Calculations with PBE in SIESTA gave the densities of states near the Fermi level of 14 crystals of space group Amm2. The table shows the results. All structures were first relaxed with PBEsol. The calculations here used those structures. Unlike the other columns, the mean atomic mass is not computed. It is fixed by the formula.

| crystal | DOS within 0.2 eV of the Fermi level (states/eV per atom) | mean atomic mass (u) |
|---|---|---|
| Ni3PdSi4 | 0.277 | 49 |
| Ti3Ga2Ni3B | 0.746 | 52 |
| Co2Ni3RuSi3 | 0.733 | 53 |
| Ti2Co3Ni | 1.164 | 55 |
| TiTaAl4 | 0.413 | 56 |
| TiTaSi4 | 0.428 | 57 |
| Al3CoRhRu | 0.278 | 57 |
| TiWSi4 | 0.527 | 57 |
| IrWO5 | 0.244 | 65 |
| Ti3Ga2Pd3B | 0.673 | 68 |
| Ni3Ir2RuSi3 | 0.508 | 83 |
| TaWMoP3 | 0.416 | 92 |
| Ti3Ga2Pt3B | 0.793 | 98 |
| ZrHf3CN | 0.504 | 109 |

Knowing the mean atomic mass of a crystal here says little about its density of states near the Fermi level.

Calculations of this kind cannot tell whether each crystal can be made. Some of them are known only on paper.